Computed distance to the site's neighbours, change in volume per atom and maximum gap near the Fermi level in point defects in crystals that contain aluminium

All distance to the site's neighbours, change in volume per atom and maximum gap near the Fermi level values in the following table come from PBEsol calculations in VASP 6.6.1. The table covers 10 point defects in crystals that contain aluminium.

```
crystal    crystal structure                                                                defect  mean distance to neighbours (Å)  change in volume (%)  max. gap near the Fermi level (eV)
Al7InP4N4                 Cm                                                              7.14% Ge                            1.960                  0.59                                 0.4
GaAlP2                   R3m  As-doped, +4.5% biaxial strain in the (0001) plane, cell of 28 atoms                            2.488                  0.41                                 0.8
AlAgS2                  P3m1                                                               12.5% P                            2.473                  0.38                                 1.0
AlGaIn2O6                 Cm                                            Zn-doped, cell of 30 atoms                            1.907                  1.12                                 1.7
AlSb             zinc blende                                            As-doped, cell of 32 atoms                            2.506                 -1.52                                 1.1
InAlN2                  P3m1                                                              11.1% Zn                            2.006                 -2.12                                 0.6
SrLaAlO4                I4mm                                            Br-doped, cell of 35 atoms                            2.540                  4.18                                 2.9
GaAlN2                  P3m1                     5.56% O, +0.5% biaxial strain in the (0001) plane                            1.990                  0.63                                 2.5
Al2GaInO6              P-3m1                                            Cd-doped, cell of 40 atoms                            2.090                  3.33                                 2.1
AlH3                    Pnnm                                                              8.33% Ge                            1.760                  2.00                                 1.8
```

The largest change in volume per atom in the table belongs to Br-doped SrLaAlO4 (4.18 %), the smallest to InAlN2 with 11.1% Zn (-2.12 %). I see a tendency for maximum gap near the Fermi level and change in volume per atom to go up together, with some exceptions.

Compare As-doped AlSb with Al7InP4N4 with 7.14% Ge: with maximum gap near the Fermi level values of 1.1 eV and 0.4 eV, the maximum gap near the Fermi level of As-doped AlSb is larger. Its change in volume per atom, however, is smaller, at -1.52 % against 0.59 %. A mean change in volume per atom of 2.88 % holds for the 3 crystals that contain oxygen, and one of 0.05 % for all others.